# Net spin moment per atom and mean nearest-neighbour distance of sheets that contain chromium

The table below lists the net spin moment per atom and mean nearest-neighbour distance of 13 sheets that contain chromium. All values were calculated with PBEsol in VASP.

| crystal | net moment per atom (μB) | mean nearest-neighbour distance (Å) |
|---|---|---|
| CrNiO4 | 0.332 | 1.879 |
| CrGaBr6 | 0.375 | 2.485 |
| CrAlBr6 | 0.375 | 2.483 |
| CrPSe4 | 0.500 | 2.268 |
| CrPS4 | 0.500 | 2.102 |
| CrCoS2Cl2 | 0.502 | 2.269 |
| CrSnTe3 | 0.600 | 2.737 |
| VCrBr3Cl3 | 0.625 | 2.386 |
| CrPCl | 0.667 | 2.333 |
| CrBr3 | 0.750 | 2.478 |
| Cr4SBr4O3 | 1.000 | 2.172 |
| Cr2SBr2O | 1.000 | 2.265 |
| CrClO | 1.000 | 2.079 |

Of the crystals in the table, CrSnTe3 had the largest mean nearest-neighbour distance, at 2.737 Å, and CrNiO4 the smallest, at 1.879 Å. Ordering the crystals by net spin moment per atom did not bring their mean nearest-neighbour distance into any evident pattern.